### Table of maximum shift of a host atom, defect formation energy and outward shift of the neighbours for vanadium vacancies

Calculations with PET-MAD-S 1.6 in UPET gave the maximum shift of a host atom, defect formation energy and outward shift of the neighbours of 6 vanadium vacancies, which are listed in the table.

| crystal | crystal structure | defect | max. shift of a host atom (Å) | defect formation energy (eV) | mean outward shift of neighbours (Å) |
|---|---|---|---|---|---|
| V3Si | Pm-3n | V vacancy, cell of 31 atoms | 0.16 | 1.821 | 0.001 |
| Ta2V | I4/mmm | V vacancy, cell of 26 atoms | 0.08 | 2.496 | −0.076 |
| V2C | CdI2 type | V vacancy, +2.25% biaxial strain in the (0001) plane, cell of 26 atoms | 0.07 | 3.694 | 0.036 |
| V4W3 | I4/mmm | V vacancy (site 2 of 2), cell of 34 atoms | 0.05 | 3.769 | −0.044 |
| TaVC2 | P4/mmm | V vacancy, cell of 31 atoms | 0.12 | 3.800 | 0.039 |
| NbVC | P3m1 | V vacancy, cell of 26 atoms | 0.11 | 4.188 | 0.076 |

The outward shift of the neighbours was largest for the V vacancy in NbVC and smallest for the V vacancy in Ta2V, with values of 0.076 Å and −0.076 Å. In most pairs of crystals, the one with the larger outward shift of the neighbours also had the higher defect formation energy. The V vacancy in V3Si and the V vacancy in Ta2V did not fit this. The outward shift of the neighbours of the V vacancy in V3Si was larger (0.001 Å against −0.076 Å), but its defect formation energy, 1.821 eV, was lower than the 2.496 eV of the V vacancy in Ta2V. Of the crystals in the table, 3 contain carbon. Their mean outward shift of the neighbours was 0.050 Å, against −0.040 Å for the others.

All defects were treated as neutral. Their energies refer to atoms exchanged with the pure elements.